**Crystals that contain carbon, calculated elastic constant C13 and elastic constant C12**

The table lists elastic constant C13 and elastic constant C12 for 7 crystals that contain carbon, calculated with PET-MAD-S 1.6 in UPET.

\begin{tabular}{lrr}
\hline
crystal & C13 (GPa) & C12 (GPa) \\
\hline
TaNbC2 (P321) & 131 & 206 \\
HfMoC (P31m) & 150 & 141 \\
TaNbCN (P-6m2) & 124 & 130 \\
HfNbC (R3m) & 91 & 98 \\
Si3Sn4C (P3m1) & 41 & 91 \\
Si5Ge3SnC3 (P3m1) & 60 & 60 \\
Y2CF (R-3m) & 22 & 29 \\
\hline
\end{tabular}

The highest elastic constant C12 is found for TaNbC2 and the lowest elastic constant C12 for Y2CF, at 206 GPa and 29 GPa. The elastic constant C13 and the elastic constant C12 largely follow each other: a higher elastic constant C13 usually comes with a higher elastic constant C12. An exception: the elastic constant C13 of HfMoC is higher than that of TaNbC2 (150 GPa against 131 GPa), whereas its elastic constant C12 is lower (141 GPa against 206 GPa). Separating the 3 crystals that contain niobium gives a mean elastic constant C12 of 145 GPa for them and 80 GPa for the rest.